This table holds the calculated density, band gap and lattice parameter a of 10 crystals of space group P4mm. The calculations were done in SIESTA at the PBEsol+U level. The mean atomic mass in the table is not a calculated result. It follows directly from the formula.

| crystal | density (g/cm³) | mean atomic mass (u) | band gap (eV) | a (Å) |
|---|---|---|---|---|
| Ca2TiSnO6 | 4.5 | 34 | 2.372 | 3.919 |
| Ba2ZrTiO6 | 6.1 | 51 | 2.482 | 5.764 |
| BaSrCu2S2F2 | 5.4 | 57 | 2.140 | 4.007 |
| MgHfO3 | 6.2 | 50 | 1.933 | 3.944 |
| Ba2TiSnO6 | 6.6 | 54 | 2.139 | 5.754 |
| MgSnO3 | 4.6 | 38 | 1.138 | 3.737 |
| MgZrO3 | 3.9 | 33 | 2.172 | 3.925 |
| TiSnPb2O6 | 8.5 | 68 | 1.734 | 4.018 |
| MgTiO3 | 3.3 | 24 | 2.866 | 3.745 |
| HfTiPb2O6 | 9.2 | 74 | 2.115 | 4.026 |

The lattice parameter a is largest for Ba2ZrTiO6 (5.764 Å) and smallest for MgSnO3 (3.737 Å). In most cases, the crystal with the higher density also has the larger lattice parameter a.

An exception: TiSnPb2O6 has a density of 8.5 g/cm³ and Ba2ZrTiO6 one of 6.1 g/cm³, so the density of TiSnPb2O6 is higher. Even so, the lattice parameter a of TiSnPb2O6 (4.018 Å) is smaller than that of Ba2ZrTiO6 (5.764 Å). The 3 crystals that contain barium have a mean lattice parameter a of 5.175 Å, while the others average 3.902 Å. A similar density does not guarantee a similar lattice parameter a. Ba2ZrTiO6 and MgHfO3 have 6.1 g/cm³ and 6.2 g/cm³, but 5.764 Å and 3.944 Å.